### Sheets that contain titanium: mean nearest-neighbour distance and work function

Below you will find 17 sheets that contain titanium, each with its mean nearest-neighbour distance and work function. These numbers were calculated, not measured: the method is PBE, and the program is VASP.

```
crystal       mean nearest-neighbour distance (Å)  work function (eV)
ZrTiTeSe3                                  2.6347                 5.1
ZrTiBi2Br2                                 2.7859                 4.3
Zr2HfTiTe8                                 2.8516                 4.9
TiReSe4                                    2.5292                 5.3
HfTiPTe2                                   2.6605                 4.9
TiMoTe3Se                                  2.6578                 4.8
HfTiSe3S                                   2.5441                 5.4
TiCl3                                      2.4272                 5.2
Ti2ReSn2Se10                               2.5813                 5.5
Zr2Ti2Te3Se5                               2.6334                 5.0
TiGeSe2S2                                  2.4749                 6.0
HfTiTe3Se                                  2.7075                 4.9
TiSnS4                                     2.4848                 6.3
TiCl2                                      2.4823                 4.1
ZrTiTaSe6                                  2.6058                 5.1
TiReS4                                     2.3937                 5.8
ZrTiWS6                                    2.4505                 5.5
```

Of all the crystals in the table, TiSnS4 has the largest work function, 6.3 eV, and TiCl2 has the smallest, 4.1 eV. There is a tendency here: a larger work function usually goes along with a smaller mean nearest-neighbour distance. Here is one case that does not fit: the work function is 5.1 eV for ZrTiTeSe3 and 4.1 eV for TiCl2, while the mean nearest-neighbour distance is 2.6347 Å for ZrTiTeSe3 and 2.4823 Å for TiCl2, so ZrTiTeSe3 has the larger mean nearest-neighbour distance of the two. On average, the work function is 5.8 eV for the 5 crystals that contain sulfur and 4.9 eV for the remaining ones.